How crystals that contain tantalum compare in formation energy, mean nearest-neighbour distance and density

For 16 crystals that contain tantalum, we calculated the formation energy, mean nearest-neighbour distance and density. The calculations used PBEsol and were carried out in VASP. Unlike the other columns, the mean atomic mass is not a calculated value. It is read off the formula.

| crystal | formation energy (eV/atom) | mean nearest-neighbour distance (Å) | density (g/cm³) | mean atomic mass (u) |
|---|---|---|---|---|
| TaMo2CN2 (Cm) | -0.7046 | 2.172 | 11.130 | 68.8 |
| TaPbSbO6 (F-43m) | -1.9666 | 2.063 | 8.179 | 67.3 |
| SrCaTaGaO6 (I-4) | -2.8685 | 2.083 | 6.639 | 47.4 |
| TaMoSi2 (R-3m) | 0.0784 | 2.499 | 8.682 | 83.3 |
| LiTa2CuO6 (R32) | -2.4311 | 1.972 | 8.139 | 52.8 |
| Ti2TaNbV2N6 (C2) | -1.4428 | 2.069 | 8.107 | 46.3 |
| TaNbMo6 (P4/mmm) | 0.2350 | 2.630 | 10.883 | 106.2 |
| ZrTaCN (R3m) | -1.2381 | 2.223 | 10.809 | 74.5 |
| TaNbC2 (C2) | -0.6612 | 2.217 | 11.257 | 74.5 |
| BaCa2Ta3O9 (P-3m1) | -2.9123 | 2.142 | 7.688 | 60.3 |
| Ca3LaTaAl3O12 (Amm2) | -3.0944 | 2.002 | 5.373 | 35.7 |
| Hf2TaNb2CN4 (Cm) | -1.3931 | 2.173 | 11.965 | 79.2 |
| TaSiC2 (Pmm2) | 0.4325 | 1.814 | 8.465 | 58.3 |
| Ti2TaRu3 (P4/mmm) | -0.6098 | 2.654 | 11.024 | 96.6 |
| TaBi2SbO10 (P4mm) | -1.1616 | 1.953 | 5.031 | 62.9 |
| TiTaNb2O8 (Pm) | -2.7967 | 1.981 | 6.599 | 45.2 |

At the top of the formation energy scale sits TaSiC2, with 0.4325 eV/atom. At the bottom sits Ca3LaTaAl3O12, with -3.0944 eV/atom. There is a clear tendency here. The formation energy is usually higher when the mean atomic mass is higher. Compare Hf2TaNb2CN4 with TaSiC2. The mean atomic mass is 79.2 u for Hf2TaNb2CN4 and 58.3 u for TaSiC2. The formation energy is -1.3931 eV/atom for Hf2TaNb2CN4 and 0.4325 eV/atom for TaSiC2. So Hf2TaNb2CN4 has the higher mean atomic mass but the lower formation energy. The mean formation energy comes to -2.9584 eV/atom for the 3 crystals that contain calcium. It comes to -1.0507 eV/atom for all the others. Calculations like these cannot tell whether every one of these crystals can actually be made. Some of them exist only on paper.